Volume per atom, transverse speed of sound and longitudinal speed of sound across crystals of space group Pm

We ran MACE-MPA-0+D3(BJ) calculations in MACE on 14 crystals of space group Pm, and what you see in the table are the resulting volume per atom, transverse speed of sound and longitudinal speed of sound.

```
crystal,volume per atom (Å³),transverse speed of sound (km/s),longitudinal speed of sound (km/s)
Al5Ga3In2N10,9.49,4.649,8.1
Al3Ga5In2N10,9.73,4.247,7.5
ZrZnAl2N4,12.00,3.912,7.6
Li6AsPO8,10.15,3.823,6.8
LiScNbAlO6,12.35,3.706,6.8
Al3SbAs2,24.46,2.762,5.4
Mg2Zn4GaIn3O12,12.61,2.576,5.6
Ga3SbAs2,24.67,2.336,4.3
Al2GaBSb4,25.99,2.332,4.6
Mg2Zn3Cd3O8,13.62,2.306,5.3
Hf3Si3N8,13.14,2.246,5.4
ZnCdBi4O12,14.13,2.226,4.2
Zn4CdHgS6,21.38,2.156,4.5
In3SbAs2,30.63,1.782,3.6
```

- A crystal with a higher transverse speed of sound here usually also has a higher longitudinal speed of sound, though it isn't a strict rule.
- Against the trend, Ga3SbAs2 has a higher transverse speed of sound than Hf3Si3N8, 2.336 km/s against 2.246 km/s, and a longitudinal speed of sound that is lower, 4.3 km/s against 5.4 km/s.
- Take Al3SbAs2 5.4 km/s, Ga3SbAs2 4.3 km/s, In3SbAs2 3.6 km/s. Only one element changes, down the group, and the longitudinal speed of sound drops step by step.
- For the longitudinal speed of sound, the 4 crystals that contain nitrogen give a mean of 7.2 km/s, and all the others a mean of 5.1 km/s.
- The longitudinal speed of sound spans from 3.6 km/s for In3SbAs2 up to 8.1 km/s for Al5Ga3In2N10.